## Calculated mean nearest-neighbour distance, Fermi velocity and formation energy of crystals of space group P3m1

For 10 crystals of space group P3m1 we calculated the mean nearest-neighbour distance, Fermi velocity and formation energy with PBEsol, running GPAW, and the results are summarised below.

| crystal | mean nearest-neighbour distance (Å) | mean Fermi velocity (×10⁵ m/s) | formation energy (eV/atom) |
|---|---|---|---|
| NbVN2 | 1.8957 | 2.686 | -0.894 |
| GeSnPb2 | 2.7525 | 5.914 | 0.288 |
| CuAg2Sn | 2.7194 | 9.411 | 0.152 |
| Al2NiCu | 2.4634 | 5.450 | -0.099 |
| In2NiAu | 2.6390 | 5.552 | 0.089 |
| Al2CuAg | 2.6284 | 8.630 | -0.020 |
| RuPbAsP | 2.4163 | 5.212 | 0.114 |
| TiCu | 2.6322 | 2.032 | 0.093 |
| InCuAuSb | 2.6684 | 10.027 | -0.131 |
| HgSnN2 | 2.1020 | 1.718 | 0.598 |

Of these crystals, InCuAuSb has the highest Fermi velocity, at 10.027 ×10⁵ m/s, whilst HgSnN2 has the lowest Fermi velocity, at 1.718 ×10⁵ m/s. The Fermi velocity generally follows the mean nearest-neighbour distance: where one is larger, the other is usually higher. One exception is GeSnPb2, whose mean nearest-neighbour distance of 2.7525 Å is larger than the 2.6684 Å of InCuAuSb, whilst its Fermi velocity, 5.914 ×10⁵ m/s, is lower than 10.027 ×10⁵ m/s. A second case of this kind involves In2NiAu and Al2CuAg: with a mean nearest-neighbour distance of 2.6390 Å against 2.6284 Å, In2NiAu has the larger mean nearest-neighbour distance of the two, but a Fermi velocity of 5.552 ×10⁵ m/s, which is lower than the 8.630 ×10⁵ m/s found for Al2CuAg.